Here the calculated substitution energy, maximum gap near the Fermi level and distance to the site's neighbours are shown for 10 point defects in crystals that contain barium. The values come from PBEsol calculations carried out in VASP 6.6.1.

```
crystal,crystal structure,defect,substitution energy (eV),max. gap near the Fermi level (eV),mean distance to neighbours (Å)
BaAl2Si2O8,P-3,"Sn-doped, cell of 39 atoms",5.302,4.0,1.9304
K2BaMgP2O8,P-3m1,"Sn-doped, cell of 42 atoms",7.413,3.4,1.9409
BaTiO3,R3m,"Zr-doped, +1% biaxial strain in the (0001) plane, cell of 35 atoms",-0.847,2.3,2.0537
BaSrTi2O6,P4mm,"In-doped, cell of 40 atoms",6.823,2.3,2.1165
Ba2TiSnO6,Fm-3m,"Sb-doped, cell of 40 atoms",6.190,1.6,2.0427
BaS2,C2/c,"Se-doped, cell of 24 atoms",0.205,1.3,2.2723
Ba2PCl,R-3m,"S-doped, cell of 28 atoms",1.397,1.0,3.2193
BaMg2P2,P-3m1,"Cu-doped, cell of 30 atoms",2.050,0.9,2.5100
BaH2,fluorite,"Sr-doped, cell of 48 atoms",-0.103,0.8,2.5923
BaTi2PbO6,I4mm,"Cu-doped, cell of 40 atoms",2.331,0.8,2.4242
```

In this table, a larger maximum gap near the Fermi level mostly goes along with a smaller distance to the site's neighbours. Cu-doped BaTi2PbO6 and S-doped Ba2PCl are one counterexample. The maximum gap near the Fermi level of S-doped Ba2PCl (1.0 eV) is larger than that of Cu-doped BaTi2PbO6 (0.8 eV), but the distance to the site's neighbours of S-doped Ba2PCl (3.2193 Å) is larger than that of Cu-doped BaTi2PbO6 (2.4242 Å). The defects are neutral, and their energies are for atoms exchanged with the pure elements.